Each row of the table is one of 13 crystals of four elements. The columns hold volume per atom and Debye temperature. These were obtained from calculations with GFN1-xTB in tblite 0.8.0.

```json
[
  {"crystal": "In4AsP2N (P-42m)", "volume per atom (Å³)": 24.3, "elastic Debye temperature (K)": 224.8},
  {"crystal": "Al2Ga2SbAs3 (Pm)", "volume per atom (Å³)": 23.8, "elastic Debye temperature (K)": 269.3},
  {"crystal": "Al3In3AsP5 (Pmm2)", "volume per atom (Å³)": 23.7, "elastic Debye temperature (K)": 306.6},
  {"crystal": "Ga5InAs3P3 (Cm)", "volume per atom (Å³)": 23.4, "elastic Debye temperature (K)": 310.6},
  {"crystal": "AlGa3In2P6 (Pm)", "volume per atom (Å³)": 23.2, "elastic Debye temperature (K)": 340.6},
  {"crystal": "AlGa3In2P6 (P3m1)", "volume per atom (Å³)": 23.2, "elastic Debye temperature (K)": 344.7},
  {"crystal": "AlGa2BiP4 (Pm)", "volume per atom (Å³)": 22.9, "elastic Debye temperature (K)": 299.4},
  {"crystal": "Al2Ga4As5P (P3m1)", "volume per atom (Å³)": 22.9, "elastic Debye temperature (K)": 303.4},
  {"crystal": "AlGa2As2P (Imm2)", "volume per atom (Å³)": 22.7, "elastic Debye temperature (K)": 322.5},
  {"crystal": "B4SbAsP2 (R3m)", "volume per atom (Å³)": 13.4, "elastic Debye temperature (K)": 687.1},
  {"crystal": "YAl2Ga5O12 (R3)", "volume per atom (Å³)": 10.5, "elastic Debye temperature (K)": 344.7},
  {"crystal": "HfTi5C3N3 (Cm)", "volume per atom (Å³)": 9.8, "elastic Debye temperature (K)": 641.1},
  {"crystal": "B6As2PN3 (P31m)", "volume per atom (Å³)": 9.5, "elastic Debye temperature (K)": 900.0}
]
```

For B6As2PN3, the Debye temperature is 900.0 K. No other crystal in the table reaches this value. At the other end, In4AsP2N has the lowest Debye temperature, 224.8 K. As a rule, the Debye temperature is lower in crystals whose volume per atom is larger. The tendency does not hold for every pair. For Ga5InAs3P3, the volume per atom is larger than for AlGa2BiP4 (23.4 Å³ and 22.9 Å³), but the Debye temperature is higher (310.6 K and 299.4 K). Consider the 8 crystals that contain aluminium. Their Debye temperature averages 316.4 K. The remaining crystals average 552.7 K.